The table lists the degree of spin polarisation near the Fermi level, net spin moment per atom and density of states near the Fermi level of 12 crystals of three elements, calculated with WC in Elk 10.4.9. Structural relaxation had been carried out with PBEsol before the present calculations. The mean atomic mass is not a calculated result but follows directly from the chemical formula.

```
crystal                mean atomic mass (u)  degree of spin polarisation (%)  net moment per atom (μB)  DOS within 0.2 eV of the Fermi level (states/eV per atom)
Dy2CF2 (P-3m1)                        75.00                            99.70                     2.000                                                        2.1
MnFe2Si (Heusler)                     48.68                            98.20                     0.751                                                        1.0
DyNiSb (half-Heusler)                114.32                            95.40                     1.644                                                        2.7
ErNiSb (half-Heusler)                115.90                            93.02                     0.945                                                        2.6
VAlCo2 (Heusler)                      48.95                            82.23                     0.491                                                        0.5
Co2NiSn (P4/mmm)                      73.82                            75.11                     0.524                                                        1.3
CoNiSi (half-Heusler)                 48.57                            58.82                     0.377                                                        1.5
MnNi2Si (Heusler)                     50.10                            30.14                     0.911                                                        0.7
HfCoSi (half-Heusler)                 88.50                            23.55                     0.255                                                        1.5
Ti3MnS6 (R-3)                         39.09                            21.76                     0.285                                                        0.4
MnZnTe2 (R-3m)                        93.88                             3.81                     0.943                                                        0.5
ZnCrTe2 (R-3m)                        93.14                             3.07                     0.836                                                        0.4
```

Where the degree of spin polarisation near the Fermi level is higher, the density of states near the Fermi level is usually higher too. The trend does not hold for VAlCo2 and HfCoSi. Although the degree of spin polarisation near the Fermi level of VAlCo2 is higher (82.23 % compared with 23.55 %), its density of states near the Fermi level is lower, at 0.5 states/eV per atom against 1.5 states/eV per atom.

A second exception is found for MnFe2Si and CoNiSi. MnFe2Si has the higher degree of spin polarisation near the Fermi level of the two (98.20 % against 58.82 %), yet its density of states near the Fermi level is lower than that of CoNiSi (1.0 states/eV per atom against 1.5 states/eV per atom). Dy2CF2 has the highest degree of spin polarisation near the Fermi level in the table, and ZnCrTe2 has the lowest degree of spin polarisation near the Fermi level.